Here we turn to 10 point defects in crystals that contain oxygen. Their maximum gap near the Fermi level and maximum atomic spin moment, as listed in the table, come from calculations with AM05 performed in Quantum ESPRESSO 7.5. Before these calculations, all structures were relaxed with PBE.

| crystal | crystal structure | defect | max. gap near the Fermi level (eV) | max. spin moment of an atom (μB) |
|---|---|---|---|---|
| CrBiO3 | R32 | Bi vacancy, cell of 29 atoms | 0.364 | 2.4 |
| MnO | R-3m | Mn vacancy, cell of 27 atoms | 0.590 | 4.0 |
| SrTiO3 | Cm | 25% V, +0.75% biaxial strain in the (11-20) plane | 1.208 | 0.6 |
| WMoPb2O8 | I-4 | In-doped, cell of 24 atoms | 1.329 | 0.2 |
| NaLiTaNbO6 | C2 | Cu interstitial, cell of 31 atoms | 2.125 | 0.1 |
| YTaO4 | P2/c | 12.5% N | 2.658 | 0.5 |
| Zr3HfO8 | Pmm2 | Bi-doped, cell of 24 atoms | 3.110 | 0.1 |
| ScAl2InO6 | R3 | W-doped, cell of 40 atoms | 3.110 | 1.3 |
| YAlO3 | R-3c | Cd-doped, cell of 40 atoms | 4.410 | 0.1 |
| RbClO3 | R3m | Rb vacancy, cell of 34 atoms | 5.393 | 0.0 |

The table shows a general tendency for the maximum gap near the Fermi level to decrease with increasing maximum atomic spin moment, even if individual crystals depart from it. A comparison of W-doped ScAl2InO6 with In-doped WMoPb2O8 runs the other way. With 1.3 μB against 0.2 μB, the maximum atomic spin moment of W-doped ScAl2InO6 is larger, while its maximum gap near the Fermi level, 3.110 eV against 1.329 eV, is larger. The maximum gap near the Fermi level ranges from 0.364 eV for the Bi vacancy in CrBiO3 to 5.393 eV for the Rb vacancy in RbClO3.